Films with (100) faces: ionisation energy, electron affinity and band gap

This brief covers 8 films with (100) faces. Their ionisation energy, electron affinity and band gap were calculated with TPSS, run in VASP 6.6.1. The geometries used were relaxed with PBE in advance.

```
crystal,crystal structure,film,ionisation energy (eV),electron affinity (eV),band gap (eV)
SiGe(100),Pmma,"15.8 Å, H-capped",4.5,3.66,0.860
TiBrCl(100),P4/nmm,11.5 Å,4.7,3.64,1.022
In5As2P3(100),I-4m2,6.4 Å,5.0,4.43,0.582
SiGe2(100),Pmn2_1,"4.0 Å, H-capped",5.1,2.84,2.214
ZnHg2Te3(100),Imm2,9.1 Å,5.1,4.14,0.954
Cd5TeSe4(100),I-4m2,4.5 Å,5.5,3.71,1.812
ZnCd2Se3(100),I-4m2,6.4 Å,5.6,3.96,1.667
Mg5TeSe3S(100),Imm2,4.3 Å,5.7,2.98,2.767
```

Mg5TeSe3S(100) has the largest band gap (2.767 eV), while In5As2P3(100) has the smallest band gap (0.582 eV). As a tendency, a higher ionisation energy goes with a larger band gap. ZnCd2Se3(100) and SiGe2(100) run against this: ZnCd2Se3(100) has the higher ionisation energy (5.6 eV against 5.1 eV), yet its band gap is smaller, 1.667 eV against 2.214 eV. Splitting the table, the 3 crystals that contain selenium give a mean band gap of 2.082 eV, and the rest give 1.126 eV.